### Computed maximum atomic spin moment and volume per atom for a set of crystals that contain scandium

The following table contains calculated maximum atomic spin moment and volume per atom for 10 crystals that contain scandium. All calculations used PBE+U and were run in VASP.

```
crystal,max. spin moment of an atom (μB),volume per atom (Å³)
Li4Sc3Mn3O12 (F222),3.68,10.66
ScFe7O12 (Cm),4.26,10.71
ScMn3CuO8 (P6_3mc),3.35,10.99
ScV3ZnO8 (Cc),1.84,11.46
BaScV2O6 (P-1),1.85,12.31
SrScFe2O5 (Pmma),4.22,12.76
Sr5ScMn2O10 (I4/mmm),3.52,14.18
CsScFe2F10 (Pmma),4.42,14.45
Ba3ScVO6 (C2/c),1.82,15.87
Ba4Sc2Co2O9 (Fmmm),2.49,16.39
```

The volume per atom ranges from 10.66 Å³ for Li4Sc3Mn3O12 to 16.39 Å³ for Ba4Sc2Co2O9. The data do not reveal any clear connection between the volume per atom and the maximum atomic spin moment. A mean volume per atom of 14.86 Å³ is found for the 3 crystals that contain barium, and a mean of 12.17 Å³ for all others.